## Crystals that contain indium compared by mean nearest-neighbour distance, bulk modulus, maximum zone-centre phonon frequency without LO shift and shear modulus

The table below lists the mean nearest-neighbour distance, bulk modulus, maximum zone-centre phonon frequency without LO shift and shear modulus of 12 crystals that contain indium, all calculated with PET-MAD-S 1.6+D3(BJ) in UPET.

| crystal | structure | mean nearest-neighbour distance (Å) | bulk modulus (GPa) | max. phonon at Γ, no LO shift (cm⁻¹) | shear modulus (GPa) |
|---|---|---|---|---|---|
| In7P6N | Imm2 | 2.4327 | 73 | 507.3 | 33 |
| Al2Ga2InSb5 | Cm | 2.6638 | 50 | 321.9 | 26 |
| In3SbAsP | Cm | 2.6069 | 56 | 310.5 | 24 |
| LuScInN3 | Imm2 | 2.2797 | 184 | 560.2 | 127 |
| Ga4In4Se7S | Pm | 2.5042 | 32 | 303.4 | 18 |
| YScInN3 | Imm2 | 2.2888 | 185 | 544.2 | 111 |
| GaIn5Sb6 | P-4m2 | 2.7786 | 45 | 205.1 | 23 |
| Al2Ga2InP5 | Cm | 2.3677 | 78 | 443.7 | 45 |
| Al2Ga2InAs5 | Cm | 2.4573 | 66 | 365.6 | 37 |
| In8Te3Se3S2 | Pm | 2.6427 | 28 | 284.7 | 14 |
| Al3GaIn2N6 | Cm | 1.9330 | 186 | 768.3 | 96 |
| Al2Ga3InP6 | R3 | 2.3666 | 80 | 453.3 | 45 |

No crystal here goes above the shear modulus of LuScInN3, which is 127 GPa, or below that of In8Te3Se3S2, which is 14 GPa. The bulk modulus and the shear modulus mostly go up together in this table: a higher bulk modulus usually comes with a higher shear modulus. Not all crystals follow this pattern. The bulk modulus is higher for Al3GaIn2N6 (186 GPa) than for LuScInN3 (184 GPa), whereas the shear modulus of Al3GaIn2N6 (96 GPa) is lower than that of LuScInN3 (127 GPa). With only one element changing down its group, the shear modulus drops steadily: Al2Ga2InP5 45 GPa, Al2Ga2InAs5 37 GPa, Al2Ga2InSb5 26 GPa.